**Ionisation energy and electron affinity computed for films that contain selenium**

For this table I ran VASP with PBE on 9 films that contain selenium and took their ionisation energy and electron affinity from the output.

| crystal | crystal structure | film | ionisation energy (eV) | electron affinity (eV) |
|---|---|---|---|---|
| PtTeSe(11-20) | P3m1 | 3.9 Å | 4.70 | 4.200 |
| KAg3Se2(110) | C2/m | 12.7 Å | 4.79 | 3.276 |
| Ge5Te3SeS(010) | Cm | 4.1 Å | 4.85 | 3.965 |
| Bi2Sb2Te5Se(010) | Cm | 8.6 Å | 4.95 | 4.038 |
| BaAg2SnSe4(010) | I222 | 11.6 Å | 5.32 | 4.229 |
| Cd4Te3Se(11-20) | R3m | 4.6 Å | 5.50 | 3.598 |
| Na3AsSe4(100) | P-42_1c | 11.1 Å | 5.56 | 4.618 |
| Zn5SeS4(11-20) | R3m | 5.8 Å | 5.96 | 3.651 |
| MgZnSe2(11-20) | P3m1 | 8.3 Å | 6.04 | 3.686 |

The spread in ionisation energy is set by MgZnSe2(11-20), at 6.04 eV, and PtTeSe(11-20), at 4.70 eV. In this table, electron affinity does not follow ionisation energy in any consistent direction. The 4 crystals that contain tellurium have a mean ionisation energy of 5.00 eV. For the others it is 5.53 eV.